**Results for films with (11-20) faces that contain arsenic: ionisation energy, mean nearest-neighbour distance and band gap**

Calculated with PBEsol in the unnamed plane-wave code, the ionisation energy, mean nearest-neighbour distance and band gap of 10 films with (11-20) faces that contain arsenic are collected in the table below.

| crystal | crystal structure | film | ionisation energy (eV) | mean nearest-neighbour distance (Å) | band gap (eV) |
|---|---|---|---|---|---|
| In5Sb2AsP2(11-20) | R3m | 4.4 Å | 5.09 | 2.58 | 1.43 |
| In2AsP(11-20) | R3m | 10.6 Å | 5.02 | 2.56 | 0.86 |
| ZnSnSbAs(11-20) | R3m | 10.6 Å | 4.85 | 2.55 | 0.36 |
| MgSnAs2(11-20) | R3m | 4.3 Å | 5.42 | 2.53 | 1.25 |
| Ga2In3As5(11-20) | R3m | 6.3 Å | 4.97 | 2.52 | 0.32 |
| Al4GaSbAs4(11-20) | R3m | 8.2 Å | 5.12 | 2.46 | 0.84 |
| AlInAsP(11-20) | R3m | 16.3 Å | 5.02 | 2.44 | 0.86 |
| Ga4SbAsP2(11-20) | R3m | 10.0 Å | 4.88 | 2.40 | 0.57 |
| Al3InBAs5(11-20) | R3m | 7.9 Å | 5.13 | 2.34 | 0.89 |
| Ga2BSbAs2(11-20) | P3m1 | 3.9 Å | 5.14 | 2.23 | 1.22 |

With 1.43 eV, In5Sb2AsP2(11-20) has the largest band gap listed, while Ga2In3As5(11-20) has the smallest at 0.32 eV. Crystals with a higher ionisation energy mostly have a larger band gap as well. Not every pair follows this. For Al3InBAs5(11-20), the ionisation energy is higher than for In5Sb2AsP2(11-20) (5.13 eV against 5.09 eV), but the band gap is smaller (0.89 eV against 1.43 eV).